The table below gives the density of states near the Fermi level and volume per atom of 6 crystals of space group Cmcm, as calculated with r2SCAN-L in VASP 6.6.1. The mean atomic mass is listed for reference. It follows from the formula and is not a result of the calculations.

```
crystal,mean atomic mass (u),DOS within 0.2 eV of the Fermi level (states/eV per atom),volume per atom (Å³)
VSi2,35.70,0.50,13.08
TaSi2,79.04,0.39,15.06
NbSi2,49.69,0.41,15.11
ZrSi2,49.13,0.25,16.81
Ag2Au,137.57,0.28,17.86
InAg2,110.19,0.28,19.40
```

Of all crystals listed, VSi2 has the highest density of states near the Fermi level, at 0.50 states/eV per atom, and ZrSi2 the lowest, at 0.25 states/eV per atom. The volume per atom and the density of states near the Fermi level broadly run in opposite directions: the crystals with a larger volume per atom mostly have a lower density of states near the Fermi level. Against this tendency, InAg2 has a larger volume per atom than ZrSi2 (19.40 Å³ against 16.81 Å³) and still a higher density of states near the Fermi level (0.28 states/eV per atom against 0.25 states/eV per atom). When one element is exchanged for heavier members of the same group, as in VSi2 0.50 states/eV per atom, NbSi2 0.41 states/eV per atom, TaSi2 0.39 states/eV per atom, the density of states near the Fermi level falls at each step.